**Bulk modulus, formation energy and shear modulus in a set of crystals of space group R3m**

All of the numbers in the following table come from calculations with PET-OMat-S, run in UPET. They give the bulk modulus, formation energy and shear modulus of 12 crystals of space group R3m.

| crystal | bulk modulus (GPa) | formation energy (eV/atom) | shear modulus (GPa) |
|---|---|---|---|
| CuAgBr2 | 33.8 | −0.392 | 6.88 |
| Zn2AuPdGe2 | 88.6 | −0.186 | 9.35 |
| Cu2IBr | 41.3 | −0.288 | 11.96 |
| Mg2Zn3SeS4 | 58.9 | −1.000 | 24.34 |
| Ga2Cu2Pt | 116.3 | −0.118 | 25.02 |
| Fe2Pt2SnSb | 119.7 | −0.141 | 26.38 |
| LaCe2Ir9 | 192.7 | −0.577 | 58.51 |
| HfTiC | 134.6 | −0.660 | 63.58 |
| SnC4 | 200.1 | 1.307 | 63.60 |
| CaHfPN | 112.4 | −1.310 | 67.22 |
| Hf2CoNiSi2 | 152.1 | −0.711 | 74.10 |
| ZrTi2Nb2N5 | 267.2 | −1.426 | 123.89 |

If we sort the table by shear modulus, ZrTi2Nb2N5 comes out on top with 123.89 GPa, and CuAgBr2 sits at the bottom with 6.88 GPa. There is a clear trend between the bulk modulus and the shear modulus. On the whole, the crystals with a higher bulk modulus also show a higher shear modulus.

The comparison of LaCe2Ir9 with CaHfPN goes against the trend. Although LaCe2Ir9 has the higher bulk modulus of the two, 192.7 GPa rather than 112.4 GPa, its shear modulus is lower: 58.51 GPa against 67.22 GPa. Likewise, SnC4 and Hf2CoNiSi2 do not follow the pattern. With 200.1 GPa, SnC4 has the higher bulk modulus, compared with 152.1 GPa for Hf2CoNiSi2, and yet the shear modulus of SnC4, which is 63.60 GPa, is lower than that of Hf2CoNiSi2, which is 74.10 GPa. Among the crystals listed, 3 contain copper. Their shear modulus averages 14.62 GPa, compared with 56.77 GPa for the others.